The numbers below are calculated, not measured: volume per atom and formation energy for 8 crystals that contain selenium, obtained with PBEsol in GPAW. Only the mean atomic mass is not a result of the calculations, since it is just the formula weight divided by the number of atoms.

```
crystal            mean atomic mass (u)  volume per atom (Å³)  formation energy (eV/atom)
Zn7SnSe4S4 (Cmmm)                 63.78                  17.9                      -0.461
GaAgSeS (Pm)                      72.16                  18.7                      -0.285
Cd4TeSeS2 (C2/m)                  90.04                  22.0                      -0.431
GaInSe2 (Pmn2_1)                  85.62                  23.5                      -0.473
Ge2TeSe (P3m1)                    87.96                  23.9                      -0.169
Cd3SeS2 (Cmc2_1)                  80.05                  25.7                      -0.615
GaInAg2TeSe3 (P1)                 95.60                  27.1                      -0.343
Sn6Te2Se3S (C2/m)                103.04                  27.3                      -0.371
```

Of all the entries, Zn7SnSe4S4 has the smallest volume per atom (17.9 Å³), while Sn6Te2Se3S has the largest (27.3 Å³). On the whole, volume per atom and mean atomic mass rise together here. Where the volume per atom is larger, the mean atomic mass is usually higher as well. Compare Cd3SeS2 with Cd4TeSeS2. Although Cd3SeS2 has the larger volume per atom, 25.7 Å³ against 22.0 Å³, its mean atomic mass of 80.05 u is lower than that of Cd4TeSeS2, 90.04 u.

These numbers do not show which of the crystals can be made. Some of them have so far only been described on paper.